Crystals of three elements and their maximum atomic spin moments

We calculated the maximum atomic spin moments of 13 crystals of three elements at the rSCAN level with VASP. The values are listed in the table below. The structures employed here were taken from earlier relaxations performed with PBE. We note that the mean atomic mass follows from the composition and was not computed.

```
crystal            max. spin moment of an atom (μB)  mean atomic mass (u)
Co4PdPt (R-3m)                                  2.1                  89.5
Mn2TeSe (P-6m2)                                 4.2                  79.1
Li3FeN2 (Ibam)                                  2.0                  17.4
Hf2CrN3 (I4/mmm)                                3.1                  75.2
MnAlAu2 (Heusler)                               4.1                 119.0
LaCeBr6 (P-6)                                   1.0                  94.8
LaTiO3 (P3m1)                                   0.9                  47.0
NbRuO4 (P2_1/c)                                 0.9                  43.0
MnCoB8 (P2/m)                                   0.8                  20.0
Ta3Mn3Al2 (R3m)                                 2.9                  95.2
Fe3Co2Pt (Cmmm)                                 3.1                  80.1
AlCo2Ni (I4/mmm)                                1.7                  50.9
GdMn2Sb2 (P-3m1)                                6.8                 102.1
```

GdMn2Sb2 shows the largest maximum atomic spin moment of all entries, 6.8 μB. At the other end of the range lies MnCoB8, with 0.8 μB. In most cases, a crystal whose maximum atomic spin moment is larger also has a mean atomic mass that is higher. Mn2TeSe and Ta3Mn3Al2 depart from this trend: Mn2TeSe has the larger maximum atomic spin moment (4.2 μB against 2.9 μB), yet its mean atomic mass is lower (79.1 u against 95.2 u). Hf2CrN3 and LaCeBr6 also run counter to the trend: although the maximum atomic spin moment of Hf2CrN3 is larger (3.1 μB compared with 1.0 μB), its mean atomic mass, at 75.2 u, is lower than that of LaCeBr6, at 94.8 u. A mean maximum atomic spin moment of 3.8 μB is found for the 5 crystals that contain manganese, and a mean of 1.9 μB for all others.